We calculated volume per atom and density for 14 crystals of four elements with PET-OMAD-S in UPET, and the results are collected in the table below. Unlike the other columns, mean atomic mass follows from the chemical formula alone.

<table>
<tr><th>crystal</th><th>structure</th><th>volume per atom (Å³)</th><th>density (g/cm³)</th><th>mean atomic mass (u)</th></tr>
<tr><td>ZnPb5SeS5</td><td>P2</td><td>25.817</td><td>7.2</td><td>111.7</td></tr>
<tr><td>ZnCd4Se2S3</td><td>Imm2</td><td>24.742</td><td>5.2</td><td>76.9</td></tr>
<tr><td>Al2GaIn3P6</td><td>P1</td><td>22.713</td><td>4.0</td><td>54.5</td></tr>
<tr><td>Mg4Te2SeS</td><td>P4mm</td><td>22.518</td><td>4.3</td><td>57.9</td></tr>
<tr><td>SrGa2CdPd</td><td>P4/nmm</td><td>21.230</td><td>7.0</td><td>89.2</td></tr>
<tr><td>Ta2NbMoP4</td><td>P3m1</td><td>15.102</td><td>9.3</td><td>84.3</td></tr>
<tr><td>Ba4Zr3HfO12</td><td>Im-3m</td><td>14.558</td><td>6.8</td><td>59.7</td></tr>
<tr><td>BaCaZr2O6</td><td>Amm2</td><td>14.304</td><td>5.3</td><td>45.6</td></tr>
<tr><td>AlGa4In3N8</td><td>Pm</td><td>12.756</td><td>6.2</td><td>47.6</td></tr>
<tr><td>YAlGa2N4</td><td>I-4</td><td>12.542</td><td>5.2</td><td>38.9</td></tr>
<tr><td>Ca2TiSnO6</td><td>Pmm2</td><td>12.534</td><td>4.5</td><td>34.3</td></tr>
<tr><td>Mg2HfTiO6</td><td>Fm-3m</td><td>12.033</td><td>5.1</td><td>37.1</td></tr>
<tr><td>Sc2SiGeO7</td><td>Cm</td><td>11.929</td><td>3.8</td><td>27.5</td></tr>
<tr><td>MgCdW2O6</td><td>R3</td><td>11.309</td><td>8.8</td><td>60.0</td></tr>
</table>

The volume per atom is largest for ZnPb5SeS5, at 25.817 Å³, and smallest for MgCdW2O6, at 11.309 Å³. Sorting by volume per atom mostly sorts by mean atomic mass as well: crystals with a larger volume per atom generally show a higher mean atomic mass. BaCaZr2O6 and MgCdW2O6 are a case where it does not hold. BaCaZr2O6 has 14.304 Å³ for volume per atom and MgCdW2O6 has 11.309 Å³, yet the mean atomic mass of BaCaZr2O6 is lower, at 45.6 u against 60.0 u. The same kind of exception shows up for Al2GaIn3P6 and Ta2NbMoP4. Although Al2GaIn3P6 has the larger volume per atom of the two (22.713 Å³ vs. 15.102 Å³), its mean atomic mass of 54.5 u is lower than the 84.3 u of Ta2NbMoP4. Crystals that contain selenium (3 of them) average 24.359 Å³ in volume per atom, compared with 14.637 Å³ for the remainder.